Listed below are the surface energy and work function of 15 films with (110) faces. The numbers come from calculations with r2SCAN as the method and VASP 6.6.1 as the code.

```
crystal           crystal structure    film  surface energy (J/m²)  work function (eV)
Ta(110)                         bcc  13.9 Å                  2.534                4.82
WMo(110)                  CsCl type  13.3 Å                  3.242                4.67
TaAlCo2(110)                Heusler   8.3 Å                  2.762                4.64
Al5Co2NiIr2(110)               P2/m  10.6 Å                  2.763                4.43
ZrAu2(110)                   I4/mmm   7.5 Å                  1.202                4.40
TiRu2Sn(110)                Heusler   6.6 Å                  2.226                4.35
MgNbPt2(110)                 P4/mmm   4.0 Å                  1.988                4.33
HfNiSn(110)            half-Heusler   8.6 Å                  2.101                4.21
ScInAu2(110)                Heusler   7.1 Å                  1.020                4.20
Ti2GaPt2Sb(110)               I-42d   4.3 Å                  1.705                4.20
TiTaSi2Ge2(110)                F222   8.5 Å                  2.183                4.17
YPtBi(110)             half-Heusler   9.5 Å                  1.101                3.60
YAg(110)                  CsCl type  10.1 Å                  1.081                3.34
TiH2(110)                  fluorite   4.6 Å                  1.668                3.25
LaIrP(110)                   I4_1md   4.4 Å                  1.131                2.83
```

The surface energy and the work function move mostly in the same direction: a higher surface energy usually goes with a larger work function. TiTaSi2Ge2(110) and ZrAu2(110) go against this tendency: TiTaSi2Ge2(110) has the higher surface energy (2.183 J/m² against 1.202 J/m²), yet its work function is smaller, 4.17 eV against 4.40 eV. A mean surface energy of 2.493 J/m² is found for the 3 crystals that contain tantalum, compared with 1.769 J/m² for all others.